For 9 crystals that contain selenium, the formation energy and density given below were calculated with AM05 using VASP. Unlike the other columns, the mean atomic mass comes directly from the formula, not from the calculations.

```
crystal        structure  formation energy (eV/atom)  density (g/cm³)  mean atomic mass (u)
Lu2MgSe4          spinel                      −1.647            6.200                  98.6
LiAlSe2            I-42d                      −1.039            3.413                  48.0
CsBSe3            P2_1/c                      −0.585            4.182                  76.1
Cd4TeSeS2           P3m1                      −0.507            5.298                  90.0
Sn3PbSe4           Pm-3m                      −0.443            6.756                 109.9
Al3InSe4           Pm-3m                      −0.351            5.042                  64.0
ZnCdCu4Ge2Se8       Amm2                      −0.326            5.628                  75.6
GeSb2Se4           I-4m2                      −0.170            5.869                  90.3
GeSb2Te2Se2        I-4m2                      −0.064            6.033                 104.2
```

Comparing any two crystals, the one with the higher density usually has the higher mean atomic mass too. For Lu2MgSe4 and GeSb2Te2Se2, the density is 6.200 g/cm³ and 6.033 g/cm³, and the mean atomic mass is 98.6 u and 104.2 u. Here the crystal with the higher density has the lower mean atomic mass, against the tendency. Of all entries, Sn3PbSe4 has the highest density (6.756 g/cm³) and LiAlSe2 has the lowest (3.413 g/cm³).